Results for films that contain niobium: surface energy and work function

Here you'll find 9 films that contain niobium. For each, the surface energy and work function were calculated with LDA in Quantum ESPRESSO.

```
crystal      crystal structure    film  surface energy (J/m²)  work function (eV)
Nb2S5(010)                Pmmn  15.1 Å                  0.568                5.59
TaNbC2(110)             P4/mmm   4.4 Å                  2.100                3.72
NbN(10-10)           NiAs type  10.2 Å                  2.789                3.99
Nb2AsP(100)               Imm2   8.4 Å                  2.848                4.85
NbMo(110)             I4_1/amd   6.7 Å                  3.012                4.80
NbW(010)                  Cmmm  11.2 Å                  3.054                4.87
NbWMo(010)                Fmm2   6.7 Å                  3.291                4.95
Nb2N(11-20)              P-31m  10.5 Å                  3.441                3.75
TaNbN2(010)               Imm2   7.2 Å                  3.811                4.98
```

At 3.811 J/m², the surface energy of TaNbN2(010) is the highest surface energy here. The lowest surface energy is that of Nb2S5(010), at 0.568 J/m². Knowing the work function of a crystal here doesn't tell you much about its surface energy. TaNbC2(110) and Nb2N(11-20) nearly match in work function (3.72 eV and 3.75 eV), while their values of surface energy, 2.100 J/m² and 3.441 J/m², are clearly apart. On average, the surface energy is 3.347 J/m² for the 3 crystals that contain nitrogen and 2.479 J/m² for the rest.